## Outward shift of the neighbours, defect formation energy and maximum gap near the Fermi level of point defects in crystals that contain lithium

Below are outward shift of the neighbours, defect formation energy and maximum gap near the Fermi level of 9 point defects in crystals that contain lithium. All values come from PBE calculations in VASP.

| crystal | crystal structure | defect | mean outward shift of neighbours (Å) | defect formation energy (eV) | max. gap near the Fermi level (eV) |
|---|---|---|---|---|---|
| Li2ZrTeO6 | R3 | Te-on-Li antisite (site 2 of 2), cell of 40 atoms | 0.158 | 7.6 | 1.78 |
| LiTaO3 | R3c | Li vacancy, cell of 39 atoms | 0.112 | 4.9 | 3.48 |
| LiH2N | I-4 | Li vacancy (4-fold site), cell of 31 atoms | 0.138 | 3.6 | 3.08 |
| LiHO | – | H vacancy, sheet, cell of 23 atoms | 0.158 | 3.0 | 2.85 |
| LiNbMnO4 | P4_322 | Mn vacancy, cell of 27 atoms | 0.149 | 1.6 | 0.69 |
| LiAuS | Fddd | Au vacancy, cell of 23 atoms | −0.032 | 1.2 | 1.91 |
| Li2BrCl | R-3m | Br-on-Cl antisite, cell of 28 atoms | 0.079 | 0.5 | 5.08 |
| RbLiCu2Te2 | P-3m1 | Cu vacancy, cell of 23 atoms | −0.130 | −0.2 | 0.79 |
| LiSbTe2 | R-3m | Li-on-Sb antisite, −1% biaxial strain in the (0001) plane, cell of 28 atoms | −0.081 | −0.7 | 1.00 |

The defect formation energy and the outward shift of the neighbours largely follow each other: a higher defect formation energy usually comes with a larger outward shift of the neighbours. The Li vacancy in LiTaO3 departs from this. Its defect formation energy is higher than that of the H vacancy in LiHO (4.9 eV against 3.0 eV), yet its outward shift of the neighbours is smaller (0.112 Å against 0.158 Å). Of the crystals listed, 4 contain oxygen. Their mean outward shift of the neighbours is 0.144 Å, compared with −0.005 Å for the others.

The defects carry no charge, and atoms added or removed are taken from or given to the pure elements.